Below, 14 crystals with the rock-salt structure are listed together with their volume per atom and static permittivity. All values were obtained from calculations with PBE+D3 in Quantum ESPRESSO 7.5.

```
crystal  volume per atom (Å³)  static relative permittivity
NaCl                   22.652                           6.7
KH                     22.441                           8.0
NaH                    13.359                           9.0
LiF                     7.961                           9.1
SrSe                   30.406                          11.5
SrS                    27.146                          11.5
SrTe                   36.884                          11.6
CaS                    22.756                          11.7
CaSe                   25.780                          12.0
LiCl                   16.424                          13.8
MgS                    17.513                          15.1
LiBr                   20.073                          16.1
LiI                    26.134                          17.8
AlN                     8.329                          18.8
```

With 18.8, the static permittivity of AlN is the highest in the table. That of NaCl, 6.7, is the lowest. The static permittivity and the volume per atom vary largely independently of each other in the table. Nearly equal static permittivity (11.6 for SrTe, 11.7 for CaS) does not imply similar volume per atom here, as the values of 36.884 Å³ and 22.756 Å³ show.